Calculated mean nearest-neighbour distance and density of states near the Fermi level of films that contain palladium

We calculated mean nearest-neighbour distance and density of states near the Fermi level for 11 films that contain palladium with PBE. CP2K 2026.2 was used for all runs. The results are listed below.

| crystal | crystal structure | film | mean nearest-neighbour distance (Å) | DOS within 0.2 eV of the Fermi level (states/eV per atom) |
|---|---|---|---|---|
| Co2Ni3Pd5Ge10(100) | – | 9 Å, Co at the surface | 2.4053 | 0.618 |
| NiPdGe2(100) | – | 9 Å, Ni at the surface | 2.4276 | 0.501 |
| Cu2Pd7(311) | – | 10 Å, Cu at the surface | 2.6482 | 1.632 |
| Ni3PdSi4(001) | – | 11 Å, Pd at the surface | 2.2971 | 0.341 |
| AlNiPdBi(100) | Pmn2_1 | 12.5 Å | 2.5494 | 0.490 |
| AuPdPt3(100) | – | 8 Å, Au at the surface | 2.7102 | 1.394 |
| PdPtSi(100) | I-4m2 | 10.1 Å | 2.4488 | 0.378 |
| PdTeSe(010) | C2/m | 4.0 Å | 2.5330 | 0.546 |
| Hf2Ti2PdSi6Ge(100) | – | 9 Å, Pd at the surface | 2.5444 | 0.552 |
| Ni4PdSi5(001) | – | 11 Å, Pd at the surface | 2.3636 | 0.376 |
| PdIr(110) | P4/mmm | 9.7 Å | 2.6812 | 1.531 |

The mean nearest-neighbour distance ranges from 2.2971 Å for Ni3PdSi4(001) to 2.7102 Å for AuPdPt3(100). Crystals with a higher density of states near the Fermi level mostly have a larger mean nearest-neighbour distance as well. The tendency does not hold for Co2Ni3Pd5Ge10(100) and AlNiPdBi(100). Here Co2Ni3Pd5Ge10(100) has the higher density of states near the Fermi level, 0.618 states/eV per atom against 0.490 states/eV per atom, but a smaller mean nearest-neighbour distance, 2.4053 Å against 2.5494 Å.